# Computed density and minimum direct gap: crystals of three elements

Each row of the table below is one of 11 crystals of three elements. The columns give the density and minimum direct gap, which we calculated with r2SCAN in the unnamed plane-wave code.

```
crystal	structure	density (g/cm³)	minimum direct gap (eV)
ScAlO3	I4/mcm	4.3	3.2
Si4GeSn3	Cm	4.4	0.3
Ba4Se3S5	P1	4.2	1.5
TlCdI3	Cmcm	6.2	2.6
AlBAs2	Pmn2_1	4.3	0.8
GeSnO4	C2/m	3.5	2.9
SiGeO4	C2/m	4.8	5.4
Sn2Sb2O7	Fd-3m	6.8	2.7
BaWSe4	I4_1/a	5.4	1.3
ZnCr2O4	I4_1/amd	5.4	2.4
Zn3CdSe4	P3m1	5.4	1.4
```

The density was highest for Sn2Sb2O7 at 6.8 g/cm³ and lowest for GeSnO4 at 3.5 g/cm³. In this set of crystals, the minimum direct gap told us little about the density. We saw no clear pattern between them. It was also useful to average by group. For the 3 crystals that contain germanium, the mean density came to 4.2 g/cm³, compared with 5.2 g/cm³ for the remaining crystals.